Iridium-doped crystals: distance to the site's neighbours, gap between filled and empty levels and maximum atomic spin moment

The table below lists the distance to the site's neighbours, gap between filled and empty levels and maximum atomic spin moment of 7 iridium-doped crystals, and every value in it was calculated with r2SCAN in the unnamed code.

| crystal | crystal structure | defect | mean distance to neighbours (Å) | gap between filled and empty levels (eV) | max. spin moment of an atom (μB) |
|---|---|---|---|---|---|
| Ba2LaRuO6 | P-1 | Ir-doped, cell of 40 atoms | 1.967 | 0.09 | 1.8 |
| ZnS | P6_3mc | Ir-doped, cell of 48 atoms | 2.361 | 0.69 | 1.5 |
| LiNbO3 | R3c | Ir-doped, cell of 40 atoms | 1.965 | 0.00 | 0.9 |
| KNbO3 | R3m | Ir-doped, cell of 45 atoms | 1.969 | 0.00 | 0.8 |
| SnO2 | P4_2/mnm | Ir-doped, cell of 24 atoms | 2.015 | 0.44 | 0.6 |
| SiO2 | rutile | Ir-doped, cell of 48 atoms | 1.940 | 0.48 | 0.5 |
| RuSi | P2_13 | Ir-doped, cell of 32 atoms | 2.709 | 0.00 | 0.1 |

It is worth checking whether the gap between filled and empty levels and the maximum atomic spin moment are related, but in this table there is no clear connection between them. Of all the crystals listed, Ir-doped Ba2LaRuO6 has the largest maximum atomic spin moment (1.8 μB) and Ir-doped RuSi the smallest (0.1 μB).